### Calculated minimum optical phonon frequency, elastic constant C13 and elastic constant C33 of crystals of space group P-6m2

For 11 crystals of space group P-6m2, the minimum optical phonon frequency, elastic constant C13 and elastic constant C33 were calculated in UPET 0.3.1 with PET-MAD-S 1.6, and the table collects the results. The mean atomic mass was derived from the formula rather than computed.

| crystal | min. optical phonon at Γ (cm⁻¹) | C13 (GPa) | C33 (GPa) | mean atomic mass (u) |
|---|---|---|---|---|
| Nb2SeS | 135.31 | 119.1 | 281.87 | 74.21 |
| TaMoN2 | 112.73 | 130.6 | 479.11 | 76.23 |
| Ta2SeS | 89.37 | 136.4 | 232.28 | 118.23 |
| V2SeS | 183.24 | 95.7 | 307.21 | 53.23 |
| Mg2MoC2F | 18.24 | 78.2 | 399.75 | 31.26 |
| Pt4GePb | -70.14 | 113.1 | 236.82 | 176.69 |
| Cr2CO | 213.28 | 194.8 | 649.19 | 33.00 |
| Li2AgSbO4 | 19.76 | 35.3 | 60.75 | 38.44 |
| La2SnS2N2 | 23.52 | 36.5 | 226.17 | 69.81 |
| Sr2TlAsI2 | 33.64 | 16.4 | 48.96 | 118.06 |
| Ti2P4Te | -212.52 | 24.3 | 170.30 | 49.60 |

A higher elastic constant C13 tended to go with a higher elastic constant C33. This did not hold for Ta2SeS and Mg2MoC2F. Ta2SeS had a higher elastic constant C13 (136.4 GPa, against 78.2 GPa for Mg2MoC2F), and yet its elastic constant C33 was lower: 232.28 GPa against 399.75 GPa. The series V2SeS 95.7 GPa, Nb2SeS 119.1 GPa, Ta2SeS 136.4 GPa differed in one element only, taken down a group, and the elastic constant C13 rose throughout. The lowest elastic constant C13 in the table belonged to Sr2TlAsI2 (16.4 GPa), the highest to Cr2CO (194.8 GPa). In the phonon table, negative frequencies stood for imaginary ones, which meant that the structure was not stable in this form. Calculations of this kind do not tell whether every crystal here can be made. Some of them exist only on paper.